Here are 16 point defects in crystals that contain tin with their defect formation energy and maximum gap near the Fermi level. The values come from r2SCAN+D3(BJ) calculations run in GPAW.

\begin{tabular}{lrrrr}
\hline
crystal & crystal structure & defect & defect formation energy (eV) & max. gap near the Fermi level (eV) \\
\hline
HfSnS4 & P-3m1 & Sn vacancy, cell of 23 atoms & 3.87 & 1.224 \\
MgSn3O4 & Pmm2 & Mg-on-Sn antisite (site 2 of 2), cell of 32 atoms & -2.10 & 0.976 \\
HfSnSe3S & P3m1 & Se vacancy (site 2 of 3), cell of 23 atoms & 1.76 & 0.636 \\
HfSnSe4 & P-3m1 & Sn vacancy, cell of 23 atoms & 3.14 & 0.641 \\
Sn2SeS3 & P3m1 & Se vacancy, cell of 23 atoms & 1.72 & 0.408 \\
ZrSnSeS3 & P3m1 & S interstitial, cell of 25 atoms & 1.04 & 0.908 \\
Sn3Se5S & P31m & H interstitial, cell of 28 atoms & 0.60 & 0.969 \\
Pt2SnSe3S3 & P3m1 & Sn interstitial, cell of 37 atoms & 1.26 & 0.278 \\
PtSnSe2S2 & P3m1 & Se vacancy (next to 3 Sn), cell of 23 atoms & 1.57 & 0.962 \\
ZrSnSe4 & P-3m1 & Sn vacancy, cell of 23 atoms & 3.17 & 0.546 \\
GeSn3Se4S4 & P-3m1 & Kr interstitial, cell of 37 atoms & 1.69 & 0.598 \\
Sn4SeS7 & Cm & S vacancy (site 3 of 7), cell of 23 atoms & 2.13 & 0.741 \\
SnSeS & P6\_3mc & Sn vacancy, cell of 23 atoms & 3.26 & 0.927 \\
TiSnSe2S2 & P3m1 & S-on-Sn antisite, cell of 24 atoms & 2.62 & 0.410 \\
Hf2Sn2Se5S3 & P3m1 & Hf interstitial, cell of 37 atoms & -2.08 & 0.536 \\
PtSn3Se8 & P2/m & Pt interstitial, cell of 25 atoms & 1.05 & 0.220 \\
\hline
\end{tabular}

The maximum gap near the Fermi level runs from 0.220 eV for the Pt interstitial in PtSn3Se8 up to 1.224 eV for the Sn vacancy in HfSnS4. Sorting by maximum gap near the Fermi level tells little about defect formation energy. The two look unrelated in this set. The Mg-on-Sn antisite in MgSn3O4 and the Se vacancy in PtSnSe2S2 are close in maximum gap near the Fermi level, 0.976 eV against 0.962 eV. In defect formation energy they sit well apart, -2.10 eV against 1.57 eV.

Defect energies are given for neutral defects, with atoms exchanged with the pure elements.